Below you will find 6 crystals of space group P4/mmm. Their basal-plane Drude plasma energy and c-axis product of resistivity and mean free path were calculated with PBEsol, and FLEUR was the program used. One detail to keep in mind is that the crystal structures were relaxed with PBE before these calculations were made. Keep in mind that the mean atomic mass needs no calculation of this kind, since the formula already fixes it.

| crystal | basal-plane Drude plasma energy (eV) | mean atomic mass (u) | c-axis product of resistivity and mean free path (×10⁻¹⁶ Ω m²) |
|---|---|---|---|
| PdRh | 7.470 | 104.66 | 3.887 |
| PdIr | 7.510 | 149.32 | 4.893 |
| NbRh | 7.408 | 97.91 | 5.687 |
| NbIr | 7.740 | 142.56 | 6.269 |
| AuPt | 6.866 | 196.03 | 9.168 |
| AgAu | 8.420 | 152.42 | 10.406 |

Next, compare c-axis product of resistivity and mean free path and mean atomic mass. In this table, a larger c-axis product of resistivity and mean free path usually goes along with a higher mean atomic mass. Not every pair follows it. Compare NbRh and PdRh: the c-axis product of resistivity and mean free path of NbRh is 5.687 ×10⁻¹⁶ Ω m², that of PdRh is 3.887 ×10⁻¹⁶ Ω m², but for the mean atomic mass we find 97.91 u for NbRh and 104.66 u for PdRh, so the mean atomic mass of NbRh is lower.